**Lattice parameter a and band gap of crystals of space group P3m1 that contain iodine**

For 8 crystals of space group P3m1 that contain iodine, the table gives the lattice parameter a and band gap as calculated with rVV10 using the unnamed code. The mean atomic mass is derived from the formula alone.

```
crystal  a (Å)  mean atomic mass (u)  band gap (eV)
Ga2PI     3.97                  74.3           0.38
PTeI      4.01                  95.2           0.71
Mn2PI     4.01                  66.9           0.00
AsTeI     4.13                 109.8           0.88
Ga2SbI    4.33                  97.0           0.00
SbTeI     4.35                 125.4           0.71
Ga2BiI    4.38                 118.8           0.00
BiTeI     4.44                 154.5           1.01
```

Where the lattice parameter a is larger, the mean atomic mass is usually higher as well. Mn2PI has a larger lattice parameter a than Ga2PI (4.01 Å against 3.97 Å). Its mean atomic mass, at 66.9 u, is nevertheless lower than the 74.3 u of Ga2PI.